Computed data for point defects in crystals that contain tellurium: distance to the site's neighbours and change in volume per atom

All values in the table were calculated with PBE in the unnamed code and give the distance to the site's neighbours and change in volume per atom of 14 point defects in crystals that contain tellurium.

| crystal | crystal structure | defect | mean distance to neighbours (Å) | change in volume (%) |
|---|---|---|---|---|
| Hg3TeS2 | P3m1 | Mn-doped, cell of 24 atoms | 2.5330 | −1.85 |
| K5Te3 | I4/m | P-doped, cell of 32 atoms | 3.7809 | −0.63 |
| SnPb3Te3Se | P4/mmm | In-doped, cell of 32 atoms | 3.1942 | −0.59 |
| Cd6TeSe5 | P3m1 | Ga-doped, cell of 36 atoms | 2.5695 | −0.08 |
| CdHgTeSe | P3m1 | In-doped, cell of 36 atoms | 2.7919 | 0.79 |
| MgZnCdTe3 | P3m1 | Ga-doped, cell of 24 atoms | 2.8515 | 1.70 |
| CdSnTe3 | R3m | 14.3% Sb | 3.1220 | 0.08 |
| CdHg3Te4 | P-43m | 25% As | 2.6320 | −6.13 |
| GaInCu2Te4 | I-4 | Ge-doped, cell of 32 atoms | 2.7993 | 0.82 |
| ZnCdTe2 | P3m1 | Ga-doped, cell of 36 atoms | 2.8241 | 1.19 |
| BeCdTeSe | P3m1 | I-doped, cell of 36 atoms | 2.4843 | 2.12 |
| TeSe | C2 | I-doped, cell of 36 atoms | 3.1325 | 0.51 |
| MnNiTeSe | P3m1 | 16.7% P | 2.3177 | −3.59 |
| Ge4Te3S | Cm | 12.5% Ga | 2.6006 | −0.42 |

The change in volume per atom is largest for I-doped BeCdTeSe (2.12 %) and smallest for CdHg3Te4 with 25% As (−6.13 %). No clear relation between distance to the site's neighbours and change in volume per atom appears in these data.